**Maximum atomic spin moment and density across crystals of space group C2/m**

Below are maximum atomic spin moment and density of 8 crystals of space group C2/m. The values come from PBEsol calculations run in the unnamed code.

| crystal | max. spin moment of an atom (μB) | density (g/cm³) |
|---|---|---|
| CoNi2Pt | 1.72 | 13.12 |
| CoRh | 1.76 | 11.04 |
| FeRu5Sn6 | 2.59 | 9.24 |
| CrCo2Pd3O6 | 2.16 | 7.83 |
| Ba3IrO6 | 1.25 | 7.08 |
| Na2IrO3 | 0.44 | 7.04 |
| Na2Cu2MoO6 | 0.52 | 4.52 |
| Ti3VO8 | 0.66 | 4.39 |

Maximum atomic spin moment and density tend to rise together: where maximum atomic spin moment is larger, density is usually higher. FeRu5Sn6 and CoNi2Pt break the pattern. Maximum atomic spin moment: 2.59 μB for FeRu5Sn6, 1.72 μB for CoNi2Pt. Density: 9.24 g/cm³ for FeRu5Sn6, 13.12 g/cm³ for CoNi2Pt, so the density of FeRu5Sn6 is lower. For the 5 crystals that contain oxygen, the mean maximum atomic spin moment comes to 1.01 μB. The other crystals give 2.02 μB. Maximum atomic spin moment is largest for FeRu5Sn6, at 2.59 μB, and smallest for Na2IrO3, at 0.44 μB.